Distance to the site's neighbours, substitution energy and change in volume per atom of cobalt-doped crystals

Below are distance to the site's neighbours, substitution energy and change in volume per atom of 16 cobalt-doped crystals. They come from PBEsol calculations run in VASP.

```
crystal,crystal structure,defect,mean distance to neighbours (Å),substitution energy (eV),change in volume (%)
NbCuWMo,F-43m,"Co-doped, cell of 32 atoms",2.665,-0.628,-0.3
BaAl9Fe2,P6/mmm,"Co-doped, cell of 24 atoms",2.453,-0.615,-0.3
CuAuSb2,P-3m1,"Co-doped, cell of 36 atoms",2.648,-0.422,-0.7
NiS2,Pa-3,"Co-doped, cell of 24 atoms",2.265,-0.393,-0.9
Al2Cu,CdI2 type,"Co-doped, cell of 27 atoms",2.657,-0.318,-1.4
TaAlFe2,Heusler,"Co-doped, cell of 32 atoms",2.539,0.157,0.1
Pd2Pt,P-3m1,"Co-doped, cell of 27 atoms",2.709,0.192,-0.8
LaRu2P2,I4/mmm,"Co-doped, cell of 25 atoms",2.255,0.194,-0.6
Ni3Si,Cu3Au type,"Co-doped, cell of 32 atoms",2.441,0.373,-0.1
IrRu5,R32,"Co-doped, cell of 24 atoms",2.635,0.582,-1.1
SrCaOsH6,F-43m,"Co-doped, cell of 36 atoms",1.583,0.905,-2.0
AlAgS2,I-42d,"Co-doped, cell of 32 atoms",2.284,1.107,-2.0
BiFeO3,R3c,"Co-doped, cell of 30 atoms",2.016,1.145,-0.9
InN,wurtzite,"Co-doped, cell of 36 atoms",1.953,2.156,-1.8
Mg2AlIN2,I-4m2,"Co-doped, cell of 30 atoms",2.031,3.111,-0.7
Al2GaInO6,Cm,"Co-doped, cell of 30 atoms",2.071,6.125,1.3
```

Co-doped Al2GaInO6 has the highest substitution energy in the table, at 6.125 eV. Co-doped NbCuWMo has the lowest, at -0.628 eV. Crystals with a higher substitution energy mostly have a smaller distance to the site's neighbours. One exception involves Co-doped Pd2Pt and Co-doped BaAl9Fe2. Of the two, Co-doped Pd2Pt has the higher substitution energy, 0.192 eV to -0.615 eV. Its distance to the site's neighbours, at 2.709 Å, is larger than the 2.453 Å of Co-doped BaAl9Fe2. The 3 crystals that contain copper have a mean substitution energy of -0.456 eV. The others average 1.157 eV.

The defects are neutral. Their energies are for atoms exchanged with the pure elements.